# Distance to the site's neighbours and change in volume per atom of point defects in crystals that contain selenium: calculated values

The table lists the calculated distance to the site's neighbours and change in volume per atom of 10 point defects in crystals that contain selenium. All values were obtained with PET-OMat-S+D3(BJ) in UPET.

```
crystal    crystal structure                      defect  mean distance to neighbours (Å)  change in volume (%)
ZnHgSeS                 Pmm2   I-doped, cell of 32 atoms                           2.8976                 2.035
In4TeSeS2                R3m  Bi-doped, cell of 32 atoms                           2.9284                -0.403
BiAsTe2Se                R3m                     14.3% P                           2.8287                -0.514
Bi2Se3                  R-3m   S-doped, cell of 35 atoms                           3.0002                -0.561
WMo3Se4S4                 Cm                     16.7% V                           2.3979                -0.723
SbSeI                   Pnma  As-doped, cell of 24 atoms                           2.7248                -0.783
MgSe             zinc blende  Ni-doped, cell of 54 atoms                           2.4258                -0.830
WMoSe2S2               P-6m2  Fe-doped, cell of 24 atoms                           2.3201                -1.139
CdHgSeS                  R3m  Zn-doped, cell of 28 atoms                           2.4267                -1.753
SeS                       P2                    16.7% Sb                           2.6443                -1.822
```

Ordering the crystals by change in volume per atom shows that the distance to the site's neighbours is generally larger where the change in volume per atom is larger. Compared with SeS with 16.7% Sb, WMo3Se4S4 with 16.7% V has a larger change in volume per atom (-0.723 % against -1.822 %) but a distance to the site's neighbours that is smaller (2.3979 Å against 2.6443 Å). This pair runs against the tendency. In the table, the distance to the site's neighbours of S-doped Bi2Se3 (3.0002 Å) is the largest, and that of Fe-doped WMoSe2S2 (2.3201 Å) the smallest.